Results for crystals of four elements: band gap, effective electron mass and mean nearest-neighbour distance

The table below lists the band gap, effective electron mass and mean nearest-neighbour distance of 11 crystals of four elements, calculated with PBE in VASP.

| crystal | structure | band gap (eV) | electron mass (mₑ) | mean nearest-neighbour distance (Å) |
|---|---|---|---|---|
| ZnAg2GeS4 | I-42m | 0.5 | 0.1 | 2.35 |
| Cs2GePbBr6 | I4/m | 1.3 | 0.2 | 3.03 |
| Al6GaBP8 | P-42m | 1.3 | 0.2 | 2.27 |
| Sc2AlInN4 | Pmmm | 0.9 | 0.3 | 2.17 |
| Na6IBrO2 | P4/mmm | 1.9 | 0.3 | 2.52 |
| Sc2AlInN4 | P-4m2 | 1.7 | 0.3 | 2.06 |
| InTl2SbS4 | P-42m | 1.0 | 0.4 | 2.69 |
| AlInCu2O4 | C2/m | 0.8 | 0.5 | 1.91 |
| Sr2Hf3PbO9 | P4/mmm | 3.1 | 0.8 | 2.24 |
| CrCuGe2O6 | R3 | 0.4 | 1.4 | 1.92 |
| LaScTa2O8 | C2 | 3.6 | 1.5 | 1.98 |

At 3.6 eV, the band gap of LaScTa2O8 is the largest in the set. At the other end, CrCuGe2O6 has a band gap of 0.4 eV. No clear trend links the band gap to the effective electron mass across this set. The 3 crystals that contain germanium have a mean band gap of 0.7 eV, compared with 1.8 eV for the rest.